# Calculation record: maximum atomic spin moment and degree of spin polarisation near the Fermi level of crystals that contain boron

For 7 crystals that contain boron, the maximum atomic spin moment and degree of spin polarisation near the Fermi level were calculated with WC, using GPAW, and are listed below. The structures used here come from a prior relaxation with PBE. The mean atomic mass requires no calculation. It is fixed by the formula.

```
crystal	structure	max. spin moment of an atom (μB)	degree of spin polarisation (%)	mean atomic mass (u)
TiFeB2	Pmn2_1	1.26	5.91	31.3
AlFe2B2	Cmmm	1.28	8.15	32.1
FeB	Cmcm	1.37	45.10	33.3
FeB	Pnma	1.21	74.22	33.3
Mn4AlGaB4	C2/m	0.42	33.01	36.0
Co3NiB2	Fmm2	0.86	51.94	42.9
Zr2FeB2	P4/mbm	0.43	0.84	52.0
```

As a tendency, the crystals with the higher mean atomic masses have the smaller maximum atomic spin moments. Compared with TiFeB2, FeB (Cmcm) has a higher mean atomic mass (33.3 u against 31.3 u) but a maximum atomic spin moment that is larger (1.37 μB against 1.26 μB). This pair runs against the tendency. The maximum atomic spin moment is largest for FeB (Cmcm), at 1.37 μB, and smallest for Mn4AlGaB4, at 0.42 μB.